The table below lists the maximum zone-centre phonon frequency without LO shift and Debye temperature of 17 crystals of space group Immm, calculated with PET-OMat-S in UPET.

| crystal | max. phonon at Γ, no LO shift (cm⁻¹) | elastic Debye temperature (K) |
|---|---|---|
| CuAgAu2Sn2 | 149.6 | 178 |
| Y2Se3 | 196.9 | 233 |
| Ni2Pd | 227.9 | 375 |
| Ni6Pd | 270.4 | 434 |
| AlMo3 | 351.1 | 429 |
| TiTaSi2 | 382.7 | 401 |
| Ni4IrSi10 | 404.7 | 376 |
| NbW3Si8 | 415.4 | 574 |
| YSc2N3 | 530.6 | 742 |
| Zr2TiN3 | 543.0 | 649 |
| Y4InN5 | 547.3 | 540 |
| Ga4InN5 | 603.8 | 575 |
| Sc3Al2N5 | 692.9 | 913 |
| Al4InN5 | 745.8 | 840 |
| Zr3HfO8 | 753.0 | 533 |
| Hf3VO8 | 782.2 | 501 |
| HfV3O8 | 786.1 | 637 |

There is a tendency for the Debye temperature to increase along with the maximum zone-centre phonon frequency without LO shift: crystals with a higher maximum zone-centre phonon frequency without LO shift mostly have a higher Debye temperature. One departure from the trend involves Hf3VO8 and YSc2N3: Hf3VO8 has the higher maximum zone-centre phonon frequency without LO shift of the two (782.2 cm⁻¹ versus 530.6 cm⁻¹) but the lower Debye temperature (501 K versus 742 K).